We calculated the distance to the site's neighbours and change in volume per atom of 6 zirconium-doped crystals that contain antimony with PBE, running the calculations in VASP 6.6.1. The table gathers the results.

| crystal | crystal structure | defect | mean distance to neighbours (Å) | change in volume (%) |
|---|---|---|---|---|
| Hf5Sb4 | P6_3/mcm | Zr-doped, cell of 36 atoms | 3.25 | 0.1 |
| TiCuSb | P6_3/mmc | Zr-doped, cell of 36 atoms | 3.02 | 1.0 |
| ScAlSb2 | R3m | Zr-doped, cell of 28 atoms | 2.83 | -0.2 |
| NbFeSb | half-Heusler | Zr-doped, cell of 24 atoms | 2.64 | 1.1 |
| TiFeSb | half-Heusler | Zr-doped, cell of 24 atoms | 2.64 | 1.4 |
| TaSbO5 | Pm | Zr-doped, cell of 28 atoms | 2.09 | 2.1 |

Start by finding the ends of the range. Zr-doped Hf5Sb4 has the largest distance to the site's neighbours in the table, 3.25 Å, and Zr-doped TaSbO5 has the smallest distance to the site's neighbours, 2.09 Å. A crystal with a larger change in volume per atom will, more often than not, have a smaller distance to the site's neighbours. Zr-doped Hf5Sb4 and Zr-doped ScAlSb2 run against this tendency. Zr-doped Hf5Sb4 has the larger change in volume per atom of the two (0.1 % and -0.2 %), while its distance to the site's neighbours is larger (3.25 Å and 2.83 Å).